The Poisson's ratio, density, band gap and Young's modulus of 10 crystals of two elements are collected here. Each value is the result of a calculation with SG4 in VASP.

```
crystal             Poisson's ratio  density (g/cm³)  band gap (eV)  Young's modulus (GPa)
W3Mo (Fm-3m)                 0.2927            17.17           0.00                    393
WMo (CsCl type)              0.2944            14.93           0.00                    375
WMo3 (Fm-3m)                 0.3002            12.66           0.00                    350
HgSe (zinc blende)           0.3723             8.00           0.00                     39
HgS (zinc blende)            0.3795             7.58           0.00                     43
ReO3 (ReO3 type)             0.2825             7.27           0.00                    337
SnO2 (rutile)                0.3000             6.83           0.92                    227
TeO3 (R-3c)                  0.1129             6.23           1.35                    226
SnO2 (I4_1/amd)              0.3504             6.05           1.55                    135
InAs (zinc blende)           0.3023             5.60           0.00                     67
```

The Poisson's ratio is highest for HgS, at 0.3795, and lowest for TeO3, at 0.1129. Crystals with a higher Poisson's ratio tend to have a lower Young's modulus.

Not every crystal fits. WMo has the higher Poisson's ratio (0.2944, against 0.1129 for TeO3) but the higher Young's modulus (375 GPa, against 226 GPa). The Poisson's ratio alone does not settle the Young's modulus. WMo3 and InAs are close in Poisson's ratio (0.3002, 0.3023) yet differ clearly in Young's modulus (350 GPa, 67 GPa).